## The shear modulus, Debye temperature, density and minimum optical phonon frequency of crystals of space group Pmm2

Listed below are the shear modulus, Debye temperature, density and minimum optical phonon frequency of 10 crystals of space group Pmm2, each of them calculated at the SevenNet-0 level with SevenNet 0.13.0.

```
crystal      shear modulus (GPa)  elastic Debye temperature (K)  density (g/cm³)  min. optical phonon at Γ (cm⁻¹)
GeSn2Pb                      7.0                          110.4              6.1                               33
NiAu2Pd3Sn2                  8.2                          107.7             12.4                               20
ErZrHf2                      9.1                          108.7             10.5                               36
K2Al2TeSO2                   9.1                          209.0              2.9                               18
CsTiSeO                      9.2                          165.3              4.1                               53
MnFe2Ni2Pt3                 43.0                          251.0             13.6                               42
WMoSiN                      51.6                          322.5             10.1                               86
TaNbP2                      70.4                          377.2              8.7                               63
WMoN2                       90.1                          416.9             12.3                               76
NbVN2                      106.4                          600.9              7.0                              117
```

In this table, the shear modulus and the density do not appear to be related in any clear way.